Substitution energy and density of states near the Fermi level: calculated values for silicon-doped crystals

Below are the substitution energy and density of states near the Fermi level of 9 silicon-doped crystals. Each value was computed with PBEsol in VASP 6.6.1.

```
crystal    crystal structure                                                               defect  substitution energy (eV)  DOS within 0.4 eV of the Fermi level (states/eV per atom)
Zr2Ga                 I4/mcm                                           Si-doped, cell of 24 atoms                    -1.017                                                       0.92
ScAl2            cubic Laves                                           Si-doped, cell of 24 atoms                    -0.243                                                       0.51
Nb2AlC              P6_3/mmc                                           Si-doped, cell of 32 atoms                    -0.102                                                       0.36
Ge2SnC                   R3m                                           Si-doped, cell of 28 atoms                    -0.012                                                       0.08
MgAl2Cu                 Cmcm                                           Si-doped, cell of 32 atoms                     0.164                                                       0.26
Ga2Cu                 P4/mmm                                           Si-doped, cell of 24 atoms                     0.383                                                       0.27
AlB3Sb2P2               Cmm2                                           Si-doped, cell of 32 atoms                     0.542                                                       0.13
WB4                     Immm  Si-doped, +1.5% biaxial strain in the (001) plane, cell of 40 atoms                     0.992                                                       0.12
AlGaCO                  P3m1                                           Si-doped, cell of 36 atoms                     1.694                                                       0.09
```

The substitution energy is highest for Si-doped AlGaCO (1.694 eV) and lowest for Si-doped Zr2Ga (-1.017 eV). There is a general tendency for the substitution energy to be lower where the density of states near the Fermi level is higher. Si-doped AlB3Sb2P2 and Si-doped Ge2SnC run against this tendency. Although the density of states near the Fermi level of Si-doped AlB3Sb2P2 is higher, 0.13 states/eV per atom as against 0.08 states/eV per atom, its substitution energy (0.542 eV) is higher than that of Si-doped Ge2SnC (-0.012 eV).

Energies of the defects refer to the neutral state and to exchange of atoms with the pure elements.